**Density and volume per atom of crystals that contain oxygen**

The table gives calculated values of the density and volume per atom for 13 crystals that contain oxygen. The calculations were done in GPAW with PBEsol+D3(BJ)+ATM.

```
crystal                    density (g/cm³)  volume per atom (Å³)
CoO (rock salt)                       6.47                   9.6
MgO2 (R-3m)                           3.15                   9.9
NiO (rock salt)                       7.04                   8.8
ZnO (wurtzite)                        5.82                  11.6
BaPbO3 (cubic perovskite)             8.49                  15.3
BiO (R3m)                             9.16                  20.4
SrFeO3 (cubic perovskite)             5.90                  10.8
SnO (P4/nmm)                          6.91                  16.2
SrNbO3 (cubic perovskite)             5.97                  12.7
BaTiO3 (P4mm)                         6.21                  12.5
CaO (rock salt)                       3.51                  13.3
CdO2 (CdI2 type)                      7.02                  11.4
SrO (rock salt)                       5.22                  16.5
```

Looking at the volume per atom, the two ends of the range are BiO with 20.4 Å³ and NiO with 8.8 Å³. Comparing the volume per atom with the density does not show a clear pattern in this table. Density can be found by dividing the mean atomic mass by the volume per atom. If the mass is given in u and the volume in Å³, the result is multiplied by 1.6605 to convert it to g/cm³.